For this report, the maximum atomic spin moments of 10 crystals that contain oxygen were calculated with PBE+U using FLEUR, and the results are collected in the following table. The crystal structures used here had already been relaxed with PBEsol before these calculations were carried out. The column for mean atomic mass follows from the formula alone and is therefore not a calculated result.

| crystal | max. spin moment of an atom (μB) | mean atomic mass (u) |
|---|---|---|
| NaNiO2 (C2/m) | 1.1 | 28.42 |
| NiO (R-3m) | 1.7 | 37.35 |
| NaVO2 (R-3m) | 1.7 | 26.48 |
| MgNi2O3 (P-3m1) | 1.8 | 31.61 |
| NaCrO2 (R-3m) | 2.7 | 26.75 |
| Li2Mn3CoO8 (R3m) | 2.8 | 26.12 |
| NaMnO2 (P-1) | 3.6 | 27.48 |
| AlFeBi2O6 (R3) | 4.1 | 59.68 |
| BaSrMnWO6 (F-43m) | 4.3 | 55.97 |
| Li2MnO2 (P-3m1) | 4.5 | 20.16 |

In this table, the maximum atomic spin moment and the mean atomic mass do not seem to be related in any clear way. Among the 3 crystals that contain nickel, the maximum atomic spin moment averages 1.5 μB, whereas the other crystals average 3.4 μB.